Values of in-plane Young's modulus and maximum atomic spin moment are given for 6 single layers. They were obtained from PBEsol calculations run in GPAW 26.7.0.

```
crystal    in-plane Young's modulus (N/m)  max. spin moment of an atom (μB)
CrGaS2Br2                            77.1                             2.675
FeI2                                 36.9                             3.278
CrCl3                                35.8                             2.697
MnCl2                                32.9                             4.327
MnI2                                 30.0                             4.238
FeCl3                                22.9                             3.799
```

Of the crystals listed, MnCl2 has the largest maximum atomic spin moment (4.327 μB) and CrGaS2Br2 the smallest (2.675 μB). A higher in-plane Young's modulus mostly goes with a smaller maximum atomic spin moment in these crystals. The trend does not hold for MnCl2 relative to FeCl3: in-plane Young's modulus 32.9 N/m against 22.9 N/m, maximum atomic spin moment 4.327 μB against 3.799 μB. The crystal with the higher in-plane Young's modulus thus has the larger maximum atomic spin moment.